Runs in VASP with PBE+U gave the net spin moment per atom and band gap of the 10 crystals that contain nickel listed in the table. Geometry: relaxed with PBE prior to the calculations recorded here. The column for mean atomic mass came from the chemical formula alone, not from any calculation.

| crystal | structure | mean atomic mass (u) | net moment per atom (μB) | band gap (eV) |
|---|---|---|---|---|
| CsNiCl3 | P6_3/mmc | 59.6 | 0.40 | 3.409 |
| Nd2NiO4 | I4/mmm | 58.7 | 0.97 | 0.000 |
| Rb3KNi2O4 | Amm2 | 47.7 | 0.40 | 2.761 |
| Sr3Ni2O5 | Immm | 46.0 | 0.20 | 0.000 |
| Sr4Fe2NiPtO12 | I4/mmm | 45.4 | 0.53 | 0.000 |
| Sr2FeNiO6 | P4/mmm | 38.6 | 0.43 | 0.000 |
| RbK3Ni2O4 | Amm2 | 38.4 | 0.40 | 2.770 |
| KNiF3 | cubic perovskite | 31.0 | 0.00 | 5.153 |
| VAlNi2O6 | R3 | 29.1 | 0.40 | 1.236 |
| NiCO3 | R-3c | 23.7 | 0.00 | 3.893 |

The table showed a tendency for the net spin moment per atom to be smaller in crystals whose band gap was larger. Against this tendency, the net spin moment per atom of CsNiCl3 (0.40 μB) was larger than that of Sr3Ni2O5 (0.20 μB), even though CsNiCl3 had the larger band gap (3.409 eV against 0.000 eV).